Volume per atom and density of crystals that contain sulfur

The numbers below are calculated, not measured. They give volume per atom and density for 10 crystals that contain sulfur, from revPBE+D3(BJ) runs in CP2K 2026.2. The mean atomic mass follows from the formula alone. The calculations don't give it.

| crystal | volume per atom (Å³) | mean atomic mass (u) | density (g/cm³) |
|---|---|---|---|
| GeSnS2O2 (Cmmm) | 15.509 | 48 | 5.130 |
| GaS (P6_3/mmc) | 20.779 | 51 | 4.067 |
| MgSnS2 (P4/mmm) | 20.755 | 52 | 4.143 |
| GeSnSe2S2 (Cm) | 21.558 | 69 | 5.307 |
| MgHgS2 (P4/mmm) | 19.124 | 72 | 6.274 |
| Ba2Ag2CS (P-6m2) | 23.474 | 89 | 6.301 |
| AuSbS2 (P4mm) | 20.951 | 96 | 7.586 |
| BiSb3Te3Se2S (Cm) | 28.344 | 115 | 6.720 |
| BiSb3Te5S (Cm) | 29.569 | 124 | 6.988 |
| Hg2SeS (P-4m2) | 27.488 | 128 | 7.736 |

Crystals with a larger volume per atom mostly have a higher mean atomic mass as well. It's a tendency, not a rule. It doesn't hold for every pair. GaS has a volume per atom of 20.779 Å³ and MgHgS2 one of 19.124 Å³. Still, the mean atomic mass of GaS (51 u) is lower than that of MgHgS2 (72 u). MgSnS2 and AuSbS2 are close in volume per atom (20.755 Å³, 20.951 Å³) but not in mean atomic mass (52 u, 96 u). For volume per atom, BiSb3Te5S is at the top with 29.569 Å³. GeSnS2O2 is at the bottom with 15.509 Å³. The mean volume per atom is 26.288 Å³ for the 3 crystals that contain antimony. For all others it is 21.241 Å³.